Each of the 11 point defects in crystals that contain tungsten in this table has its defect formation energy and density of states near the Fermi level from a PBEsol calculation run in GPAW.

```
crystal,crystal structure,defect,defect formation energy (eV),DOS within 0.4 eV of the Fermi level (states/eV per atom)
ZrWN2,P-6m2,"W vacancy, cell of 31 atoms",-0.977,0.4
AlWMo2,Heusler,"Mo-on-Al antisite, cell of 32 atoms",-0.329,0.8
W,bcc,"H interstitial, cell of 33 atoms",0.781,0.5
TaWMo2N4,P3m1,"N vacancy (next to 1 Mo and 3 Ta), cell of 31 atoms",1.855,0.6
TaWMo2P4,Amm2,"Mo vacancy (site 2 of 2), cell of 23 atoms",2.406,0.3
W3Si4Ge2,Fmm2,"Si vacancy (next to 2 Ge, 3 Si and 5 W), cell of 26 atoms",2.508,0.3
NiW,P4/mmm,"Ni vacancy, cell of 31 atoms",2.546,0.9
Ti2Al12WMo,I4/mmm,"Al-on-Ti antisite, cell of 32 atoms",3.104,0.4
Ta3WC2,P3m1,"C vacancy (next to 6 Ta), cell of 23 atoms",3.115,0.5
WSi2,I4/mmm,"B interstitial, cell of 28 atoms",3.355,0.2
NbW2Se3S3,–,"W vacancy (site 2 of 2), sheet, cell of 26 atoms",5.317,0.5
```

At the top stands the W vacancy in NbW2Se3S3, whose defect formation energy of 5.317 eV is the highest in the table. At the other end lies the W vacancy in ZrWN2, at -0.977 eV. No clear link between density of states near the Fermi level and defect formation energy emerges from these rows.